The table lists the change in volume per atom and substitution energy of 9 germanium-doped crystals, which I calculated with PET-OMat-S+D3(BJ) in UPET 0.3.1.

| crystal | crystal structure | defect | change in volume (%) | substitution energy (eV) |
|---|---|---|---|---|
| TaNO | P2_1/c | Ge-doped, cell of 24 atoms | 5.9 | 7.128 |
| AlGaO3 | R3c | Ge-doped, cell of 40 atoms | -0.4 | 1.887 |
| Ga5InAs6 | P3m1 | Ge-doped, cell of 48 atoms | 0.4 | 0.971 |
| LuAl2BiO6 | R3 | Ge-doped, cell of 40 atoms | -0.7 | 1.185 |
| ScZnInO4 | R3m | Ge-doped, cell of 28 atoms | -1.8 | 1.314 |
| ZrHfSi2O8 | I-4 | Ge-doped, cell of 24 atoms | 1.7 | 3.260 |
| BP | wurtzite | Ge-doped, cell of 36 atoms | 1.1 | 2.134 |
| BiSbS2I2 | Pmc2_1 | Ge-doped, cell of 24 atoms | -1.6 | 0.638 |
| Ga2S3 | Cc | Ge-doped, cell of 30 atoms | -0.5 | 1.480 |

The highest substitution energy I found is that of Ge-doped TaNO (7.128 eV). The lowest substitution energy is that of Ge-doped BiSbS2I2 (0.638 eV). In general, where the change in volume per atom is larger, the substitution energy tends to be higher too. This does not hold for Ge-doped Ga5InAs6 and Ge-doped ScZnInO4. With 0.4 % against -1.8 %, Ge-doped Ga5InAs6 has the larger change in volume per atom, yet its substitution energy is lower: 0.971 eV against 1.314 eV. Defect energies here are for neutral defects, with atoms exchanged with the pure elements.